**Results for point defects in crystals that contain germanium: change in volume per atom and distance to the site's neighbours**

For 9 point defects in crystals that contain germanium, the change in volume per atom and distance to the site's neighbours were calculated with PET-OMat-S, using UPET 0.3.1, and the results are collected in the table.

| crystal | crystal structure | defect | change in volume (%) | mean distance to neighbours (Å) |
|---|---|---|---|---|
| Ti2SiGe | C2/m | 25% In | 3.577 | 2.89 |
| Si5Ge6Sn | P3m1 | B-doped, cell of 36 atoms | -2.480 | 2.16 |
| W2MoSi4Ge2 | Imm2 | Bi-doped, cell of 27 atoms | 4.043 | 2.79 |
| SiGeSnN4 | P2_1/m | 16.7% B | -2.682 | 1.63 |
| Si11Ge | Pmm2 | As-doped, cell of 24 atoms | 0.438 | 2.45 |
| SiGe11 | P3m1 | In-doped, cell of 48 atoms | 1.429 | 2.60 |
| Si2Ge3Sn | Imm2 | Ta-doped, cell of 30 atoms | -0.806 | 2.56 |
| Si2GeSnO8 | Pm | 25% Al | 2.040 | 1.92 |
| GeSn | Imm2 | In-doped, cell of 30 atoms | -0.127 | 2.67 |

Of all crystals in the table, Ti2SiGe with 25% In has the largest distance to the site's neighbours, at 2.89 Å, and SiGeSnN4 with 16.7% B the smallest, at 1.63 Å. The distance to the site's neighbours and the change in volume per atom move mostly in the same direction: a larger distance to the site's neighbours usually goes with a larger change in volume per atom. Compare Ta-doped Si2Ge3Sn with Si2GeSnO8 with 25% Al: although Ta-doped Si2Ge3Sn has the larger distance to the site's neighbours, 2.56 Å as opposed to 1.92 Å, its change in volume per atom (-0.806 %) is smaller than that of Si2GeSnO8 with 25% Al (2.040 %). For the 5 crystals that contain tin, the distance to the site's neighbours averages 2.19 Å. The others average 2.68 Å.